## Crystals that contain zirconium and their density, formation energy and volume per atom

So far, 11 crystals that contain zirconium have been calculated with PBEsol in VASP 6.6.1, and their density, formation energy and volume per atom are listed in the table. Only the mean atomic mass does not come from the calculations, since it follows directly from the formula.

| crystal | density (g/cm³) | mean atomic mass (u) | formation energy (eV/atom) | volume per atom (Å³) |
|---|---|---|---|---|
| Zr2Si3Ge3C2 (R3m) | 4.82 | 50.9 | 0.20 | 17.540 |
| SrZrAl2O6 (Imm2) | 5.31 | 32.9 | -3.18 | 10.284 |
| Zr4Al2CN (P312) | 5.59 | 55.6 | -0.99 | 16.530 |
| Zr2NbGeO8 (Pmm2) | 6.11 | 39.7 | -2.75 | 10.786 |
| Zr3HfAlInN2 (P3m1) | 7.88 | 77.7 | -1.23 | 16.394 |
| Zr6HfTiN8 (P2/m) | 8.02 | 55.4 | -1.95 | 11.460 |
| ZrTa2NiSi4 (Pm) | 8.47 | 78.0 | -0.50 | 15.287 |
| ZrHfMo2Si2 (Pmc2_1) | 8.77 | 86.3 | -0.76 | 16.344 |
| ZrHfPb2O6 (Imm2) | 9.08 | 78.0 | -2.61 | 14.273 |
| ZrCu2Bi2 (P-3m1) | 9.29 | 127.3 | -0.09 | 22.750 |
| Zr2CuPt (P4/mmm) | 10.48 | 110.3 | -0.55 | 17.479 |

At 22.750 Å³, the volume per atom of ZrCu2Bi2 is the largest in the set, while SrZrAl2O6 comes lowest with 10.284 Å³. As a rule, a higher formation energy goes along with a larger volume per atom in this table. The trend does not hold for ZrTa2NiSi4 and Zr4Al2CN. Although ZrTa2NiSi4 has the higher formation energy (-0.50 eV/atom against -0.99 eV/atom), its volume per atom is smaller: 15.287 Å³ against 16.530 Å³.